**Crystals that contain indium: density and formation energy**

Calculated with WC in Quantum ESPRESSO 7.5, the density and formation energy of 16 crystals that contain indium are collected in the table below.

| crystal | density (g/cm³) | formation energy (eV/atom) |
|---|---|---|
| ZnIn2O4 (spinel) | 6.72 | -1.569 |
| ZnIn4CdO8 (F-43m) | 6.83 | -1.526 |
| In2CdO4 (spinel) | 6.95 | -1.504 |
| ScInN2 (P4/mmm) | 6.51 | -0.898 |
| LiZnInS2 (I-4m2) | 4.25 | -0.723 |
| In2Pt (antifluorite) | 10.82 | -0.475 |
| InAgI2 (I4/mcm) | 6.33 | -0.443 |
| ScInAg2 (Heusler) | 8.34 | -0.366 |
| In3Ni2 (P-3m1) | 8.85 | -0.196 |
| In2Ni2Au (P3m1) | 10.87 | -0.164 |
| Ga3InSb4 (P-43m) | 5.60 | -0.098 |
| AlInBiAs (R3m) | 5.91 | -0.088 |
| AlGa2InAs2N2 (P3m1) | 5.40 | -0.043 |
| ZnIn2 (fluorite) | 7.10 | 0.037 |
| InN (rock salt) | 8.51 | 0.142 |
| InC (P6_3/mmc) | 6.59 | 1.377 |

Among these crystals, InC has the highest formation energy, at 1.377 eV/atom, while ZnIn2O4 has the lowest, at -1.569 eV/atom. In this table, the density and the formation energy show no clear relation. Of the entries, 3 contain oxygen, and their mean formation energy is -1.533 eV/atom, compared with -0.149 eV/atom for the remaining crystals.